Volume per atom and density were calculated for 14 crystals that contain gold with PBE in the unnamed code and are collected below.

```json
[
  {"crystal": "TaAu2", "structure": "I4_1/amd", "volume per atom (Å³)": 18.5, "density (g/cm³)": 17.16},
  {"crystal": "LiAu6", "structure": "Fm-3m", "volume per atom (Å³)": 18.6, "density (g/cm³)": 15.19},
  {"crystal": "CuAu", "structure": "P6/mmm", "volume per atom (Å³)": 17.0, "density (g/cm³)": 12.71},
  {"crystal": "Cu3Au", "structure": "Cu3Au type", "volume per atom (Å³)": 13.5, "density (g/cm³)": 11.91},
  {"crystal": "Hf2AuSb3", "structure": "P-4m2", "volume per atom (Å³)": 23.0, "density (g/cm³)": 11.04},
  {"crystal": "Be2Au", "structure": "P6/mmm", "volume per atom (Å³)": 11.6, "density (g/cm³)": 10.28},
  {"crystal": "Mg2AuW", "structure": "P-6m2", "volume per atom (Å³)": 17.6, "density (g/cm³)": 10.11},
  {"crystal": "Cu3AuH3", "structure": "Pm-3m", "volume per atom (Å³)": 9.2, "density (g/cm³)": 10.07},
  {"crystal": "RbAu2", "structure": "P6/mmm", "volume per atom (Å³)": 32.5, "density (g/cm³)": 8.17},
  {"crystal": "Au2S3", "structure": "R-3m", "volume per atom (Å³)": 21.7, "density (g/cm³)": 7.49},
  {"crystal": "BaAuS", "structure": "Cmcm", "volume per atom (Å³)": 27.7, "density (g/cm³)": 7.32},
  {"crystal": "MgAuI3", "structure": "cubic perovskite", "volume per atom (Å³)": 36.5, "density (g/cm³)": 5.48},
  {"crystal": "Cs3Au2As2", "structure": "P-4m2", "volume per atom (Å³)": 55.3, "density (g/cm³)": 4.04},
  {"crystal": "Na4Au", "structure": "Im-3m", "volume per atom (Å³)": 33.7, "density (g/cm³)": 2.84}
]
```

Crystals with a higher density mostly have a smaller volume per atom. LiAu6 and Cu3AuH3 go against the trend. Density: 15.19 g/cm³ and 10.07 g/cm³. Volume per atom: 18.6 Å³ and 9.2 Å³, so the volume per atom of LiAu6 is larger. Density of LiAu6 exceeds that of Cu3AuH3 while its volume per atom is larger. Explanation: heavier atoms, with a mean atomic mass of 170 u for LiAu6 and 56 u for Cu3AuH3. One more deviation concerns TaAu2 and Be2Au. Of the two, TaAu2 has the higher density, 17.16 g/cm³ to 10.28 g/cm³. Its volume per atom (18.5 Å³) is nevertheless larger than that of Be2Au (11.6 Å³). For TaAu2 the volume per atom is larger than for Be2Au, yet TaAu2 has the higher density. Its atoms weigh 192 u on average, those of Be2Au 72 u. Of all entries, TaAu2 has the highest density and Na4Au the lowest (17.16 g/cm³ and 2.84 g/cm³).